We report the outward shift of the neighbours, defect formation energy and maximum shift of a host atom of 12 germanium vacancies. Each value was calculated with SevenNet-l3i5, as implemented in SevenNet.

```
crystal,crystal structure,defect,mean outward shift of neighbours (Å),defect formation energy (eV),max. shift of a host atom (Å)
Ge3Pb,P-4m2,"Ge vacancy (next to 4 Ge), cell of 31 atoms",-0.7,0.703,0.77
Si7Ge8Sn,Pm,"Ge vacancy (site 5 of 8), cell of 31 atoms",-0.6,1.925,2.18
Ge7Sn,Amm2,"Ge vacancy (site 2 of 5), cell of 31 atoms",-0.5,1.251,1.94
SiGe3,P-6m2,"Ge vacancy (site 1 of 3), cell of 31 atoms",-0.4,1.480,0.38
Si7Ge5,Cm,"Ge vacancy (site 2 of 5), cell of 35 atoms",-0.3,2.559,0.43
Si3Ge2,R-3m,"Ge vacancy (site 2 of 2), cell of 29 atoms",-0.3,2.466,0.36
Si4Ge3C,R3m,"Ge vacancy (site 2 of 3), cell of 31 atoms",-0.3,1.631,0.32
Mg8SiGe3,Pm-3m,"Ge vacancy, cell of 23 atoms",-0.1,2.020,0.06
SiGe5N8,Pm,"Ge vacancy (site 2 of 5), cell of 27 atoms",0.0,9.050,0.15
SiGe3O8,P2/m,"Ge vacancy (site 2 of 2), cell of 47 atoms",0.1,11.237,0.09
LiGe2N3,Cmc2_1,"Ge vacancy, cell of 35 atoms",0.1,8.902,0.20
Li4GeO4,Cmcm,"Ge vacancy, cell of 35 atoms",0.2,11.980,0.26
```

The Ge vacancy in Li4GeO4 has the highest defect formation energy in the table, and the Ge vacancy in Ge3Pb has the lowest defect formation energy. Where the defect formation energy is higher, the outward shift of the neighbours is usually larger too. The Ge vacancy in Si7Ge8Sn departs from this trend. Its defect formation energy is higher than that of the Ge vacancy in SiGe3 (1.925 eV against 1.480 eV), yet its outward shift of the neighbours is smaller (-0.6 Å against -0.4 Å). A second exception is found for the Ge vacancy in Si7Ge5 and the Ge vacancy in Mg8SiGe3. The Ge vacancy in Si7Ge5 has the higher defect formation energy of the two (2.559 eV against 2.020 eV), yet its outward shift of the neighbours is smaller than that of the Ge vacancy in Mg8SiGe3 (-0.3 Å against -0.1 Å).

All defects are treated as neutral, with energies given for atoms exchanged with the pure elements.